Computed ionisation energy, electron affinity and minimum direct gap for films that contain aluminium

Below are 19 films that contain aluminium. For each one the table gives the ionisation energy, electron affinity and minimum direct gap, as calculated with PBE in SIESTA. Before these calculations, the crystal structures were relaxed with PBEsol.

| crystal | crystal structure | film | ionisation energy (eV) | electron affinity (eV) | minimum direct gap (eV) |
|---|---|---|---|---|---|
| Sc2AlGaN4(11-20) | P3m1 | 5.0 Å | 4.1 | 2.4 | 1.769 |
| AlN(11-20) | wurtzite | 9.4 Å | 5.8 | 2.7 | 3.116 |
| TaAlO4(010) | Pbcn | 5.6 Å | 7.5 | 3.0 | 4.451 |
| AlGaIn3As5(11-20) | R3m | 6.3 Å | 4.9 | 4.5 | 0.642 |
| Al2Ga3AsP4(010) | Cm | 7.8 Å | 5.3 | 4.1 | 1.509 |
| InAlN2(11-20) | P3m1 | 9.9 Å | 5.2 | 4.0 | 1.129 |
| AlAs(10-10) | wurtzite | 10.4 Å | 5.2 | 3.6 | 1.733 |
| GaAlAs2(11-20) | R3m | 12.0 Å | 5.0 | 4.1 | 1.384 |
| AlGaAsN(11-20) | P3m1 | 7.1 Å | 4.9 | 4.3 | 0.604 |
| AlInAs2(11-20) | R3m | 4.2 Å | 5.3 | 3.4 | 1.953 |
| AlH3(11-20) | R-3c | 6.6 Å | 6.2 | 3.9 | 2.754 |
| LaAlH6(11-20) | R-3m | 12.9 Å | 5.3 | 3.0 | 2.795 |
| YAl2InN4(11-20) | R3m | 4.7 Å | 4.1 | 3.1 | 1.062 |
| Al4GaAs5(100) | Imm2 | 8.0 Å | 5.2 | 4.0 | 1.176 |
| Al3In2As5(11-20) | R3m | 8.3 Å | 5.1 | 3.9 | 1.484 |
| AlP(110) | – | 10 Å, P at the surface | 5.6 | 4.6 | 1.278 |
| Al2O3(0001) | R-3c | 4.3 Å | 5.6 | 2.1 | 3.530 |
| Al4GeO8(001) | C2/m | 15.1 Å | 6.6 | 4.6 | 2.004 |
| Al2SbP(11-20) | R3m | 8.2 Å | 5.0 | 4.1 | 1.200 |

Crystals with a higher ionisation energy tend to have a larger minimum direct gap as well, though there are exceptions. Exceptions exist. Take InAlN2(11-20): its ionisation energy, 5.2 eV, is higher than that of Sc2AlGaN4(11-20), 4.1 eV. Yet its minimum direct gap, 1.129 eV, is smaller than that of Sc2AlGaN4(11-20), 1.769 eV. LaAlH6(11-20) and Al4GaAs5(100) have nearly the same ionisation energy (5.3 eV and 5.2 eV), but their minimum direct gap differs clearly: 2.795 eV against 1.176 eV. The table spans minimum direct gap values from 0.604 eV for AlGaAsN(11-20) up to 4.451 eV for TaAlO4(010).